The following values of the transverse speed of sound, longitudinal speed of sound, band gap and elastic constant C12 refer to 9 crystals that contain germanium and were obtained from r2SCAN+rVV10 calculations performed with VASP.

| crystal | structure | transverse speed of sound (km/s) | longitudinal speed of sound (km/s) | band gap (eV) | C12 (GPa) |
|---|---|---|---|---|---|
| Ni3Ge | Cu3Au type | 3.3 | 6.149 | 0.0 | 172.7 |
| ZrGeO4 | I-4m2 | 3.4 | 7.384 | 3.6 | 114.1 |
| GeSnN2 | R-3m | 3.3 | 6.178 | 0.0 | 112.9 |
| HfGeN2 | R-3m | 3.4 | 5.909 | 0.3 | 87.3 |
| Si5Ge3 | P-43m | 4.2 | 7.040 | 0.7 | 58.7 |
| SiGe7 | P-43m | 3.4 | 5.594 | 0.5 | 50.9 |
| Ge3Te2Se | P3m1 | 2.1 | 3.526 | 0.6 | 23.8 |
| SiGeSn2 | P-4m2 | 2.8 | 4.762 | 0.3 | 22.4 |
| GeSe | rock salt | 2.9 | 4.793 | 0.0 | 6.8 |

For most pairs of crystals in the table, the one with the higher elastic constant C12 also has the higher longitudinal speed of sound. One departure from this pattern concerns Ni3Ge and Si5Ge3. The elastic constant C12 of Ni3Ge is higher (172.7 GPa against 58.7 GPa), while its longitudinal speed of sound is lower (6.149 km/s against 7.040 km/s). The highest elastic constant C12 in the table belongs to Ni3Ge (172.7 GPa), the lowest to GeSe (6.8 GPa).